### Table of distance to the site's neighbours and substitution energy for point defects in crystals that contain gallium

The table lists distance to the site's neighbours and substitution energy for 10 point defects in crystals that contain gallium. I calculated every value with LDA, running GPAW 26.7.0.

```
crystal     crystal structure                                                               defect  mean distance to neighbours (Å)  substitution energy (eV)
AgGaS2                  I-42d                                           Na-doped, cell of 32 atoms                            2.572                     −1.60
Ga2Cu                  P4/mmm                                           Pt-doped, cell of 24 atoms                            2.671                     −1.22
GaInSbAs                 P3m1                                            S-doped, cell of 36 atoms                            2.582                     −0.05
YTi2Ga4                I4/mmm                                           Al-doped, cell of 28 atoms                            2.748                      0.27
LiMg2Ga               Heusler                                           In-doped, cell of 32 atoms                            2.885                      0.69
AlGaIn4As6               P3m1                                           Si-doped, cell of 36 atoms                            2.391                      0.79
GaP                       R3m  Zn-doped, +1.6% biaxial strain in the (111) plane, cell of 32 atoms                            2.352                      0.82
GaAlAs2                  P3m1                                           Be-doped, cell of 48 atoms                            2.267                      1.03
Ga4CuRu                  Pmmm                                           Mo-doped, cell of 24 atoms                            2.572                      1.34
Ga3AlN4                 P-43m                                            B-doped, cell of 32 atoms                            1.630                      1.88
```

Of all the crystals here, In-doped LiMg2Ga has the largest distance to the site's neighbours (2.885 Å) and B-doped Ga3AlN4 the smallest (1.630 Å). On the whole, the distance to the site's neighbours falls as the substitution energy rises in this table. In-doped LiMg2Ga and Na-doped AgGaS2 go the other way. The substitution energy is 0.69 eV for In-doped LiMg2Ga and −1.60 eV for Na-doped AgGaS2, so higher for In-doped LiMg2Ga, but the distance to the site's neighbours of In-doped LiMg2Ga is larger, 2.885 Å against 2.572 Å. Another case is Mo-doped Ga4CuRu, which has a higher substitution energy than Zn-doped GaP (1.34 eV vs. 0.82 eV) and still ends up with a larger distance to the site's neighbours: 2.572 Å, compared with 2.352 Å for Zn-doped GaP. Averaged over the 3 crystals that contain aluminium, the distance to the site's neighbours comes to 2.096 Å. For the rest it is 2.626 Å.

These are neutral defects. The energies assume the atoms are exchanged with the pure elements.